The numbers below are calculated, not measured: surface energy and mean nearest-neighbour distance for 13 films that contain zinc, obtained with PET-OMAD-S in UPET.

| crystal | crystal structure | film | surface energy (J/m²) | mean nearest-neighbour distance (Å) |
|---|---|---|---|---|
| Na6ZnSn2(010) | C2/m | 10.9 Å | 0.378 | 2.9118 |
| Mg2ZnPd(110) | P4/mmm | 6.8 Å | 1.003 | 2.7061 |
| Zn3Cu(0001) | P6_3/mmc | 4.3 Å | 1.037 | 2.6503 |
| ZnCdTe2(11-20) | P3m1 | 6.6 Å | 0.244 | 2.6362 |
| ZnPd3(0001) | P6_3/mmc | 4.5 Å | 1.483 | 2.6330 |
| ScZnAlPd(110) | F-43m | 4.5 Å | 1.262 | 2.5756 |
| ZnSiSb2(11-20) | R3m | 8.5 Å | 0.495 | 2.5571 |
| Zn2TeSe(11-20) | P3m1 | 8.4 Å | 0.258 | 2.4449 |
| Zn2Cd3S5(010) | Cm | 8.1 Å | 0.421 | 2.3562 |
| Zn5Se3S2(100) | I-4m2 | 8.0 Å | 0.420 | 2.3242 |
| Zn3Se2S(10-10) | P6_3mc | 6.9 Å | 0.360 | 2.3220 |
| Zn2SeS(010) | Cm | 3.9 Å | 0.364 | 2.2771 |
| ZnO(10-10) | wurtzite | 14.0 Å | 0.992 | 1.9273 |

For these crystals, knowing the surface energy doesn't tell you much about the mean nearest-neighbour distance. Of all the entries, ZnO(10-10) has the smallest mean nearest-neighbour distance (1.9273 Å), while Na6ZnSn2(010) has the largest (2.9118 Å).